Calculated values: Young's modulus and density of crystals of space group Cmcm

Listed below are the Young's modulus and density of 7 crystals of space group Cmcm. All values were calculated with r2SCAN+rVV10 in the unnamed plane-wave code.

<table>
<tr><th>crystal</th><th>Young's modulus (GPa)</th><th>density (g/cm³)</th></tr>
<tr><td>PbGeO3</td><td>179.9</td><td>9.02</td></tr>
<tr><td>WSe3</td><td>65.2</td><td>7.12</td></tr>
<tr><td>SnPbO3</td><td>134.6</td><td>8.96</td></tr>
<tr><td>SiPbO3</td><td>199.5</td><td>8.53</td></tr>
<tr><td>MoSe3</td><td>63.5</td><td>5.71</td></tr>
<tr><td>ZrTe5</td><td>30.2</td><td>5.94</td></tr>
<tr><td>HfTe5</td><td>31.3</td><td>6.71</td></tr>
</table>

As a tendency, a higher density is found together with a higher Young's modulus. One exception is SiPbO3, whose Young's modulus (199.5 GPa) is higher than that of PbGeO3 (179.9 GPa) while its density (8.53 g/cm³) is lower than that of PbGeO3 (9.02 g/cm³). The mean density is 8.84 g/cm³ for the 3 crystals that contain lead and 6.37 g/cm³ for the others. Among these crystals, PbGeO3 has the highest density, at 9.02 g/cm³, and MoSe3 the lowest density, at 5.71 g/cm³.